Calculated mean nearest-neighbour distance, band gap and formation energy for crystals that contain oxygen

The table lists mean nearest-neighbour distance, band gap and formation energy for 12 crystals that contain oxygen, calculated at the PBE+D3 level with Quantum ESPRESSO. Unlike the other columns, the mean atomic mass follows directly from the formula.

| crystal | structure | mean nearest-neighbour distance (Å) | mean atomic mass (u) | band gap (eV) | formation energy (eV/atom) |
|---|---|---|---|---|---|
| GeO2 | rutile | 1.90 | 34.88 | 1.389 | −1.677 |
| SiO2 | rutile | 1.77 | 20.03 | 5.301 | −2.690 |
| GeO2 | P3_121 | 1.76 | 34.88 | 3.312 | −1.644 |
| GeO2 | I4_1/amd | 1.88 | 34.88 | 2.211 | −1.609 |
| La2O3 | P-3m1 | 2.43 | 65.16 | 3.864 | −3.440 |
| Ge2CO2 | I-4m2 | 1.85 | 37.85 | 1.450 | −0.695 |
| SiO2 | P3_221 | 1.62 | 20.03 | 5.846 | −2.811 |
| Mg2SiO4 | spinel | 1.79 | 20.10 | 4.940 | −2.847 |
| Mg2SnO4 | spinel | 2.02 | 33.05 | 2.010 | −2.328 |
| Mg4SiSnO8 | F-43m | 1.88 | 26.57 | 3.114 | −2.556 |
| GeO2 | fluorite | 2.08 | 34.88 | 0.000 | −1.002 |
| SiO2 | P4_12_12 | 1.62 | 20.03 | 5.670 | −2.802 |

In general, the mean nearest-neighbour distance is smaller where the band gap is larger. La2O3 and Ge2CO2 go against this tendency: La2O3 has the larger band gap (3.864 eV against 1.450 eV), yet its mean nearest-neighbour distance is larger (2.43 Å against 1.85 Å).